Calculated ionisation energy and electron affinity for a set of single layers

Calculations with HSE06@PBE in GPAW provided the ionisation energy and electron affinity of the 21 single layers collected in the following table. The atomic positions and cell shapes were taken from earlier relaxations carried out with PBE+D3(BJ).

```
crystal      ionisation energy (eV)  electron affinity (eV)
BiSb3Te4Se2                    5.12                   4.047
NbI2O                          5.51                   3.865
InTe                           5.80                   3.579
AlGaIn2Se6                     5.87                   3.946
ZrHf3Se8                       5.90                   4.674
Zr2HfSe6                       5.92                   4.702
Zr3HfSe8                       5.95                   4.732
SiP                            6.15                   3.579
GaSe                           6.28                   3.433
Bi2Se2S                        6.31                   4.797
SnPbI4                         6.33                   3.510
Ta2Se5                         6.55                   4.976
In3Se2S                        6.56                   4.104
MgPb3I8                        6.62                   3.282
SnP2S6                         6.85                   4.613
SiSn3S8                        7.15                   5.128
LiBiBr4                        7.54                   4.202
ZrSnN2Cl2                      7.86                   5.237
LiBiCl4                        8.12                   4.277
PtO2                           8.16                   4.947
CaCl2                          9.23                   1.669
```

The largest electron affinity in the table belongs to ZrSnN2Cl2, with 5.237 eV. The smallest electron affinity is that of CaCl2, with 1.669 eV. The values given here reveal no systematic dependence of the ionisation energy on the electron affinity. On average, the electron affinity is 4.836 eV for the 4 crystals that contain zirconium and 3.997 eV for the others.